For 7 crystals that contain hafnium, the basal-plane phonon-limited resistivity at 300 K, electron–phonon coupling constant and formation energy were calculated with r2SCAN using the unnamed code. The results are given in the table.

| crystal | basal-plane phonon-limited resistivity at 300 K (μΩ cm) | electron–phonon coupling λ | formation energy (eV/atom) |
|---|---|---|---|
| HfNb5N6 (P-6m2) | 27.1 | 0.2 | -1.3884 |
| Hf2TiC3 (P-3m1) | 14.6 | 0.2 | -1.0696 |
| ZrHf3Al2C2 (P3m1) | 13.0 | 0.3 | -0.7926 |
| Hf2Si (I4/mcm) | 34.6 | 0.3 | -0.7894 |
| ScHfSb (P4/nmm) | 34.1 | 0.4 | -0.7675 |
| Hf2RuC (P6_3/mmc) | 46.2 | 0.7 | -0.6532 |
| ZrHfSiB (P4/mmm) | 11.8 | 0.4 | -0.4341 |

The formation energy tends to increase with the electron–phonon coupling constant: crystals whose electron–phonon coupling constant is larger mostly have a higher formation energy. One deviation concerns Hf2RuC and ZrHfSiB: with 0.7 against 0.4, Hf2RuC has the larger electron–phonon coupling constant, yet its formation energy, -0.6532 eV/atom, is lower than the -0.4341 eV/atom of ZrHfSiB. Of the crystals in the table, ZrHfSiB has the highest formation energy (-0.4341 eV/atom) and HfNb5N6 the lowest formation energy (-1.3884 eV/atom).